## Density, longitudinal speed of sound and shear modulus for a set of crystals that contain oxygen

The table below gives the calculated density, longitudinal speed of sound and shear modulus of 8 crystals that contain oxygen, obtained with MACE-MPA-0+D3(BJ) in MACE.

| crystal | density (g/cm³) | longitudinal speed of sound (km/s) | shear modulus (GPa) |
|---|---|---|---|
| KYSi2O6 (I-42m) | 5.0 | 9.46 | 161.01 |
| ScBi3O6 (R3) | 8.4 | 3.95 | 25.14 |
| HfSiGe2N4O2 (P1) | 5.1 | 4.86 | 41.73 |
| ZnCdBi4O12 (Pm) | 7.9 | 4.23 | 39.03 |
| Ba2ZrHf3Sn2O12 (Cm) | 7.5 | 5.51 | 59.83 |
| Ba3Lu2O6 (I4/mmm) | 7.2 | 4.38 | 33.97 |
| Sr4MgZnB4O12 (C2/m) | 4.4 | 6.34 | 51.97 |
| Zr3Hf3S2N6O (Cm) | 8.1 | 5.64 | 67.18 |

ScBi3O6 has the highest density in the table (8.4 g/cm³), and Sr4MgZnB4O12 the lowest density (4.4 g/cm³). On the whole, the density is lower where the longitudinal speed of sound is higher. The tendency does not hold for Zr3Hf3S2N6O against Ba3Lu2O6: the longitudinal speed of sound is higher for Zr3Hf3S2N6O (5.64 km/s against 4.38 km/s), whereas its density is higher (8.1 g/cm³ against 7.2 g/cm³).